Table of crystals that contain scandium with band gap and effective electron mass

This table covers 6 crystals that contain scandium. It shows the band gap and effective electron mass of each. The values were computed with LDA, using GPAW. All structures had been relaxed with HSE06 before this step.

| crystal | structure | band gap (eV) | electron mass (mₑ) |
|---|---|---|---|
| BaSrScSbO6 | R3 | 3.699 | 0.602 |
| BaSrScBiO6 | R3 | 2.205 | 0.604 |
| ScCuS2 | R-3m | 1.066 | 0.694 |
| CuScO2 | R-3m | 2.243 | 0.698 |
| ScCuSe2 | R-3m | 0.797 | 0.702 |
| Sc2TeS2 | Immm | 0.748 | 0.753 |

The band gap mostly falls as the effective electron mass grows. A few crystals may break this pattern. An exception: CuScO2 has an effective electron mass of 0.698 mₑ, above the 0.604 mₑ of BaSrScBiO6. Its band gap, 2.243 eV, is larger than the 2.205 eV of BaSrScBiO6. Compare BaSrScSbO6 with BaSrScBiO6. Their effective electron masses are close, 0.602 mₑ and 0.604 mₑ. Their band gaps are not, 3.699 eV and 2.205 eV.